# Computed change in volume per atom and distance to the site's neighbours of selected point defects in crystals that contain copper

This table covers 11 point defects in crystals that contain copper. For each of them it gives the change in volume per atom and distance to the site's neighbours. The values come from SOGGA calculations run in VASP.

```
crystal     crystal structure                      defect  change in volume (%)  mean distance to neighbours (Å)
Cu2ZnSnSe4                I-4   B-doped, cell of 32 atoms                −4.812                           2.1100
CuCSN                     R3m                    12.5% Co                −1.103                           1.8400
Cu2GeO4              I4_1/amd  Si-doped, cell of 28 atoms                −0.975                           1.6565
Cu                        fcc                    1.85% Be                −0.410                           2.4792
InCuSe2                 I-42d  Be-doped, cell of 32 atoms                −0.349                           2.2466
CuScO2               P6_3/mmc  Hf-doped, cell of 32 atoms                 0.451                           2.0848
GaCuHg2Te4                I-4  Zn-doped, cell of 40 atoms                 0.998                           2.6259
In2CuAsSe2              I-4m2  Sb-doped, cell of 30 atoms                 1.332                           2.6414
CaCuO2                 P4/mmm  Bi-doped, cell of 32 atoms                 1.740                           2.4849
CuInS2                  I-42d                      25% Cd                 6.509                           2.5195
AlCuO2               P6_3/mmc                      25% Pb                12.147                           2.3072
```

Crystals with a larger change in volume per atom mostly have a larger distance to the site's neighbours as well. AlCuO2 with 25% Pb and Zn-doped GaCuHg2Te4 go against this tendency. AlCuO2 with 25% Pb has the larger change in volume per atom, 12.147 % against 0.998 %. Yet its distance to the site's neighbours is smaller, 2.3072 Å against 2.6259 Å. A further counterexample is Si-doped Cu2GeO4 compared with B-doped Cu2ZnSnSe4. The change in volume per atom of Si-doped Cu2GeO4 is −0.975 %. The change in volume per atom of B-doped Cu2ZnSnSe4 is −4.812 %. Even so, the distance to the site's neighbours of Si-doped Cu2GeO4 is smaller: 1.6565 Å for Si-doped Cu2GeO4 against 2.1100 Å for B-doped Cu2ZnSnSe4. Sb-doped In2CuAsSe2 has the largest distance to the site's neighbours of the table, 2.6414 Å. Si-doped Cu2GeO4 has the smallest, 1.6565 Å.